Calculated band gaps for crystals of space group Pm

Calculated values of band gaps follow for 20 crystals of space group Pm. Method: LDA. Program: Quantum ESPRESSO 7.5. All geometries come from a prior relaxation with rev-vdW-DF2. Unlike the other columns, mean atomic mass is not a calculated value. It is set by the formula.

| crystal | mean atomic mass (u) | band gap (eV) |
|---|---|---|
| Ge7SnTe2Se5S | 81.83 | 0.472 |
| Ge4Te2SeS | 82.09 | 0.497 |
| NbFeS4 | 46.17 | 0.000 |
| NbFeTe4 | 109.86 | 0.000 |
| Ge2Sn2TeSe3 | 93.40 | 0.497 |
| WMo3Te6SeS | 112.36 | 0.600 |
| AlB5N6 | 13.76 | 1.945 |
| Ge4S3O | 50.34 | 0.853 |
| Mo4Te7Se | 113.00 | 0.610 |
| Ge2Sn2TeSe2S | 87.54 | 0.482 |
| AlB5As6 | 44.21 | 0.470 |
| Pt3MoTe3Se4S | 117.66 | 0.000 |
| Ge3SnS4 | 58.10 | 0.875 |
| Ge7SnTe3Se5 | 87.80 | 0.358 |
| AlB5P6 | 22.24 | 0.354 |
| Ge4TeSeS2 | 70.15 | 0.410 |
| WMo3Te6Se2 | 116.27 | 0.665 |
| W4Te7Se | 142.29 | 0.725 |
| Mo4Te3Se3S2 | 88.97 | 0.000 |
| GeSnTeSe | 99.48 | 0.271 |

In this table the band gap and the mean atomic mass show no clear relation. Going down the group, with all else fixed, the band gap changes direction: AlB5N6 1.945 eV, AlB5P6 0.354 eV, AlB5As6 0.470 eV.